## Mean nearest-neighbour distances in a set of crystals that contain gallium

This entry holds the mean nearest-neighbour distances of 13 crystals that contain gallium, as calculated with MACE-MPA-0 in MACE. The mean atomic mass is fixed by the formula and is not an output of the calculations. The calculations do not establish that each of these crystals can be made. Some of them are, for now, only on paper.

| crystal | mean nearest-neighbour distance (Å) | mean atomic mass (u) |
|---|---|---|
| AlGaIn2Sb4 (Cm) | 2.73 | 102 |
| Ga3In3Sb2N4 (Cm) | 2.15 | 71 |
| Al3Ga5O12 (P1) | 1.92 | 31 |
| La2GaRuO6 (I4/m) | 2.09 | 54 |
| TiAlGa2O6 (R3) | 1.93 | 31 |
| AlGa3In2N6 (Cm) | 1.96 | 46 |
| AlGaIn3As3N2 (Cm) | 2.21 | 69 |
| Ga3InAs4 (Pm-3m) | 2.73 | 78 |
| TaNbGaCo3 (P-6m2) | 2.49 | 87 |
| GaSi2 (CdI2 type) | 2.70 | 42 |
| AlGaCu2S4 (I-42m) | 2.30 | 44 |
| GaInAs2 (P3m1) | 2.55 | 84 |
| GaCo3Ge2 (P6/mmm) | 2.42 | 65 |

The mean nearest-neighbour distance hardly separates Ga3InAs4 (2.73 Å) from GaSi2 (2.70 Å), while the mean atomic mass does: 78 u compared with 42 u. Crystals with a larger mean nearest-neighbour distance tend to have a higher mean atomic mass as well, though not in every case. GaSi2 and Ga3In3Sb2N4 go against this tendency. GaSi2 has the larger mean nearest-neighbour distance (2.70 Å against 2.15 Å), yet its mean atomic mass is lower (42 u against 71 u).